Listed below are 15 crystals that contain lanthanum together with their band gaps. These values were obtained from calculations with r2SCAN+rVV10 performed in VASP. Before these calculations, the structures were relaxed with PBE. The mean atomic mass required no calculation of the crystal and was obtained from the formula alone.

```
crystal                    mean atomic mass (u)  band gap (eV)
LaOs3Sn2 (P6/mmm)                           158            0.0
La2Al8Mo (P4/mmm)                            54            0.0
La3In (Fm-3m)                               133            0.0
LaNi2 (cubic Laves)                          85            0.0
LaTaFe4Si4 (C2/m)                            66            0.0
LaCo5 (P6/mmm)                               72            0.0
La2TiSnO6 (R-3)                              54            1.5
LaNbO4 (P-4m2)                               49            1.7
KLaTi2O6 (Amm2)                              37            2.5
LaLuO3 (cubic perovskite)                    72            2.8
LaYH2O2 (P4/nmm)                             44            2.8
LaScO3 (cubic perovskite)                    46            3.2
La2TiZnO6 (R-3)                              49            3.5
CaLa2TiO6 (R-3)                              46            3.6
LaLuAl2O6 (Pmma)                             46            4.8
```

The band gap and the mean atomic mass tended to move in opposite directions: where the band gap was larger, the mean atomic mass was usually lower. A comparison of La2TiZnO6 and KLaTi2O6 gave a contrary result: La2TiZnO6 had a larger band gap (3.5 eV, against 2.5 eV for KLaTi2O6), but its mean atomic mass was higher (49 u, against 37 u).

A further exception was LaLuO3, which had a larger band gap than La2Al8Mo (2.8 eV against 0.0 eV), yet its mean atomic mass of 72 u was higher than that of La2Al8Mo, at 54 u. Separating the 9 crystals that contain oxygen from the others gave a mean band gap of 2.9 eV for the former and 0.0 eV for the latter.